For 9 point defects in crystals that contain cadmium, the gap between filled and empty levels and maximum atomic spin moment shown below come from calculations with HSEsol, run in VASP 6.6.1. Before these calculations, the crystal structures had been relaxed with PBE.

\begin{tabular}{lrrrr}
\hline
crystal & crystal structure & defect & gap between filled and empty levels (eV) & max. spin moment of an atom (μB) \\
\hline
MgCdS2 & P3m1 & Mn-doped, cell of 36 atoms & 2.8 & 4.436 \\
MgZn3Cd2O6 & C222 & Zn vacancy (site 2 of 2), cell of 23 atoms & 1.1 & 0.445 \\
Zn3CdO4 & P3m1 & Cd vacancy, cell of 31 atoms & 0.4 & 0.555 \\
Sc2CdS4 & I-4 & Zn-doped, cell of 35 atoms & 0.4 & 0.126 \\
CdZnS2 & P3m1 & Zn vacancy, cell of 35 atoms & 0.3 & 0.189 \\
CdCl2 & – & Cd vacancy, sheet, cell of 35 atoms & 0.2 & 0.214 \\
ZnCdSeS & P3m1 & N-doped, −1\% biaxial strain in the (0001) plane, cell of 36 atoms & 0.1 & 0.187 \\
CdHgSeS & R3m & Hg vacancy, cell of 27 atoms & 0.1 & 0.116 \\
CdSe & zinc blende & Ag-doped, cell of 32 atoms & 0.0 & 0.097 \\
\hline
\end{tabular}

Looking at gap between filled and empty levels alone, Mn-doped MgCdS2 leads with 2.8 eV, and Ag-doped CdSe trails with 0.0 eV. Where the gap between filled and empty levels is larger, the maximum atomic spin moment is mostly larger too. Not every pair fits. With a gap between filled and empty levels of 0.4 eV, Zn-doped Sc2CdS4 is ahead of the Cd vacancy in CdCl2 at 0.2 eV, but its maximum atomic spin moment of 0.126 μB is smaller than the 0.214 μB of the Cd vacancy in CdCl2. On average, the gap between filled and empty levels comes to 0.1 eV for the 3 crystals that contain selenium, and to 0.9 eV for the rest.